Films that contain silicon: minimum direct gap and electron affinity

The table covers 7 films that contain silicon. Its columns give the minimum direct gap and electron affinity, as calculated with vdW-DF-cx in SIESTA. The crystal structures had been relaxed with PBE before these calculations.

```
crystal,crystal structure,film,minimum direct gap (eV),electron affinity (eV)
Y2Si2O7(110),C2/m,16.3 Å,4.3,1.9
SiGeO4(001),P2_1/c,7.1 Å,2.9,4.2
Si2N2O(010),Cmc2_1,5.5 Å,2.7,3.9
SiGe(100),Pmma,"4.0 Å, H-capped",2.3,2.8
ZnSiN2(11-20),R3m,6.1 Å,1.5,4.1
Al4SiC2(11-20),R-3m,3.6 Å,1.1,3.6
Si2Ge(001),C2/m,"11.5 Å, H-capped",1.1,3.6
```

The electron affinity does not follow the minimum direct gap in any clear way here. Among these crystals, the electron affinity is largest for SiGeO4(001) and smallest for Y2Si2O7(110). The values are 4.2 eV and 1.9 eV.